We calculated the mean nearest-neighbour distance and density of 16 crystals that contain niobium using mBEEF as implemented in VASP. The table below collects the values.

\begin{tabular}{lrr}
\hline
crystal & mean nearest-neighbour distance (Å) & density (g/cm³) \\
\hline
NbAu3 (P4/mmm) & 2.8588 & 16.8 \\
TaNb (Cmmm) & 2.8277 & 13.1 \\
NbRuMo2 (F-43m) & 2.7136 & 10.4 \\
ZrNbWC3 (P3m1) & 2.2208 & 9.9 \\
NbMo (Cmmm) & 2.7551 & 9.6 \\
TaNb4C2N3 (P-6m2) & 2.2097 & 9.4 \\
NbVMo2 (P4/mmm) & 2.7075 & 9.1 \\
NbN (NiAs type) & 2.1985 & 8.5 \\
Nb6AlSn (Pm-3) & 2.6148 & 8.3 \\
Nb4MoC2N3 (P-6m2) & 2.2042 & 8.3 \\
NbAs (I4\_1md) & 2.5956 & 8.2 \\
Nb3Al2Mo3 (R32) & 2.5836 & 8.1 \\
Nb2C (Pnnm) & 2.1571 & 8.0 \\
NbAl3Mo4 (P4/mmm) & 2.6192 & 7.5 \\
BaNbO3 (cubic perovskite) & 2.2187 & 6.7 \\
KNbO3 (R3m) & 2.0361 & 4.5 \\
\hline
\end{tabular}

Crystals with a larger mean nearest-neighbour distance mostly had a higher density as well. A counterexample came from NbAl3Mo4 and TaNb4C2N3: with 2.6192 Å the mean nearest-neighbour distance of NbAl3Mo4 was larger than the 2.2097 Å of TaNb4C2N3, but its density of 7.5 g/cm³ was lower than 9.4 g/cm³.